This table holds the calculated mean nearest-neighbour distance, formation energy and density of 13 crystals that contain chlorine. The calculations were done in UPET at the PET-MAD-S 1.6+D3(BJ) level. Keep in mind that the mean atomic mass comes from the chemical formula, not from the calculations.

```
crystal         structure  mean nearest-neighbour distance (Å)  mean atomic mass (u)  formation energy (eV/atom)  density (g/cm³)
Cs2Ca2BrCl5          Cmmm                               2.9196                    60                       −2.65            3.138
Cs2Ba2Br3Cl3         Pmm2                               3.1668                    89                       −2.55            3.275
K5Br2Cl3             R-3m                               3.1547                    46                       −2.26            2.388
HfTiBrCl7              P1                               2.3312                    55                       −1.97            3.444
TiCl4                P2/c                               2.2516                    38                       −1.88            2.540
Cs2GeCl6            Fm-3m                               2.6044                    61                       −1.74            3.464
MgZn3Cl8             Immm                               2.4125                    42                       −1.56            3.350
CsGeBr2Cl              Cm                               2.7490                    80                       −1.48            3.932
NaAgCl2            P4/nmm                               2.7603                    50                       −1.42            3.948
CdHgCl4             P-4m2                               2.5333                    76                       −1.06            4.982
AgCl            rock salt                               2.7544                    72                       −0.66            5.694
CuCl          zinc blende                               2.3015                    49                       −0.55            4.379
CuCl            CsCl type                               2.7271                    49                       −0.15            5.264
```

Crystals with a higher formation energy mostly have a higher density as well. K5Br2Cl3 and Cs2Ca2BrCl5 go against this tendency. With a formation energy of −2.26 eV/atom, K5Br2Cl3 is above Cs2Ca2BrCl5 (−2.65 eV/atom), while the density of K5Br2Cl3, 2.388 g/cm³, is lower than that of Cs2Ca2BrCl5, 3.138 g/cm³. Likewise, TiCl4 does not follow the tendency when set beside Cs2Ba2Br3Cl3. Its formation energy (−1.88 eV/atom) is higher than that of Cs2Ba2Br3Cl3 (−2.55 eV/atom), while its density (2.540 g/cm³) is lower than that of Cs2Ba2Br3Cl3 (3.275 g/cm³). The 5 crystals that contain bromine have a mean density of 3.235 g/cm³, while the others average 4.203 g/cm³. Looking at the density column, the values range from 2.388 g/cm³ for K5Br2Cl3 up to 5.694 g/cm³ for AgCl.